Calculated minimum direct gap and effective electron mass for crystals of space group Cmmm

Listed here are 8 crystals of space group Cmmm with their minimum direct gap and effective electron mass, as calculated with r2SCAN+rVV10 in VASP. The structures used here had been relaxed beforehand with r2SCAN, not with the method of the calculations themselves.

```
crystal,minimum direct gap (eV),electron mass (mₑ)
ZrGe3Sn2O9,2.0,0.670
Ba3Ti2SnO9,2.8,2.174
ScAlGa2N4,1.0,0.224
Sr3ZrSn2O9,3.7,0.329
Ba3Ti2PbO9,2.1,0.471
Ca3ZrSn2O9,3.8,0.327
Ba3ZrTi2O9,2.6,0.683
ZrSn2Pb3O9,3.1,0.324
```

No crystal here exceeds the minimum direct gap of Ca3ZrSn2O9, which is 3.8 eV, and none falls below that of ScAlGa2N4, which is 1.0 eV. In this table the effective electron mass and the minimum direct gap show no clear relation. I compared the 5 crystals that contain tin with the remainder. Their mean minimum direct gap is 3.1 eV, that of the others 1.9 eV.